### Calculated maximum atomic spin moment, work function, mean nearest-neighbour distance and surface energy of films with (001) faces

Using the unnamed code with PBE, the maximum atomic spin moment, work function, mean nearest-neighbour distance and surface energy were calculated for 16 films with (001) faces, and the table below gives the values.

| crystal | crystal structure | film | max. spin moment of an atom (μB) | work function (eV) | mean nearest-neighbour distance (Å) | surface energy (J/m²) |
|---|---|---|---|---|---|---|
| Fe2TeO6(001) | P4_2/mnm | 13.4 Å | 3.426 | 5.4 | 1.900 | 0.9 |
| Mn2AlSb(001) | P2_1 | 9.9 Å | 3.351 | 4.2 | 2.583 | 1.0 |
| MnTe2(001) | Fd-3m | 5.5 Å | 3.246 | 4.9 | 2.610 | 0.3 |
| Cr2NiTe4(001) | C2/m | 11.9 Å | 3.062 | 4.6 | 2.617 | 0.8 |
| FeNi(001) | Cccm | 6.2 Å | 2.932 | 4.2 | 2.416 | 2.3 |
| Fe(001) | bcc | 4.3 Å | 2.927 | 3.8 | 2.448 | 2.5 |
| Fe3Ni2(001) | C2/m | 5.5 Å | 2.752 | 4.6 | 2.433 | 2.3 |
| Mn2SiGe(001) | P2_1 | 13.8 Å | 2.739 | 4.3 | 2.343 | 1.8 |
| FeNi2(001) | I4/mmm | 5.3 Å | 2.676 | 4.6 | 2.466 | 2.1 |
| MnFeGe2(001) | P2_1 | 9.4 Å | 2.430 | 4.4 | 2.414 | 1.4 |
| FeSb2(001) | Pnnm | 6.6 Å | 2.200 | 4.1 | 2.507 | 1.0 |
| Mn2Ru3(001) | Immm | 19.9 Å | 2.098 | 4.3 | 2.582 | 2.7 |
| Ni3Pt2(001) | C2/m | 4.2 Å | 0.944 | 4.9 | 2.509 | 2.1 |
| VO2(001) | C2/m | 6.2 Å | 0.774 | 4.4 | 1.822 | 0.4 |
| Ni(001) | fcc | 21.1 Å | 0.760 | 4.9 | 2.472 | 2.3 |
| GaMo4S8(001) | F-43m | 14.7 Å | 0.133 | 5.0 | 2.329 | 0.4 |

The maximum atomic spin moment spans from 0.133 μB for GaMo4S8(001) up to 3.426 μB for Fe2TeO6(001). Judging from these values, mean nearest-neighbour distance and maximum atomic spin moment are not related in any evident manner. Taken on their own, the 3 crystals that contain tellurium give a mean maximum atomic spin moment of 3.245 μB, against 2.055 μB for the rest. For Mn2SiGe(001), the mean nearest-neighbour distance is 2.343 Å and the maximum atomic spin moment is 2.739 μB. For GaMo4S8(001), the mean nearest-neighbour distance is nearly the same at 2.329 Å, while the maximum atomic spin moment is clearly different at 0.133 μB.